# The volume per atom and density of some crystals of three elements

Below are 19 crystals of three elements. Their volume per atom and density come from calculations with r2SCAN+D3(BJ) in the unnamed code. The mean atomic mass follows from the formula alone. It is not a result of the calculations.

| crystal | structure | mean atomic mass (u) | volume per atom (Å³) | density (g/cm³) |
|---|---|---|---|---|
| GaInTe2 | P6_3mc | 110 | 33.175 | 5.5 |
| LaScO3 | Pnma | 46 | 13.197 | 5.8 |
| HfSn3S8 | P-4m2 | 66 | 22.446 | 4.9 |
| Au5HCl4 | I4/mmm | 113 | 23.622 | 7.9 |
| Te3C4N5 | P-1 | 42 | 16.385 | 4.2 |
| SnBr2F2 | Cmmm | 63 | 27.589 | 3.8 |
| B3Sb2P | Cmc2_1 | 51 | 15.413 | 5.5 |
| Nb2Sn3S10 | C2/m | 58 | 22.448 | 4.3 |
| Hf2Te3S | C2/m | 129 | 30.309 | 7.0 |
| InAuO2 | P4/mmm | 86 | 14.654 | 9.7 |
| H2C7O6 | P-1 | 12 | 10.210 | 2.0 |
| La2Hf2O7 | Fd-3m | 68 | 14.110 | 8.0 |
| AlAgTe2 | P3m1 | 98 | 26.452 | 6.1 |
| Mo5Te2Se8 | Cm | 91 | 21.576 | 7.0 |
| ScAlN2 | R-3m | 25 | 9.701 | 4.3 |
| LaIO | P4/nmm | 94 | 26.398 | 5.9 |
| H6SeC8 | P2_1 | 12 | 10.750 | 1.9 |
| Sb2TeSe2 | R-3m | 106 | 28.820 | 6.1 |
| NaCdSb | Pnma | 86 | 26.184 | 5.4 |

The largest volume per atom belongs to GaInTe2, with 33.175 Å³. The smallest volume per atom belongs to ScAlN2, with 9.701 Å³. In most cases, a larger volume per atom goes with a higher mean atomic mass. There may be exceptions. SnBr2F2 and Mo5Te2Se8 go against this trend. The volume per atom of SnBr2F2 is larger (27.589 Å³ against 21.576 Å³). But its mean atomic mass is lower (63 u against 91 u).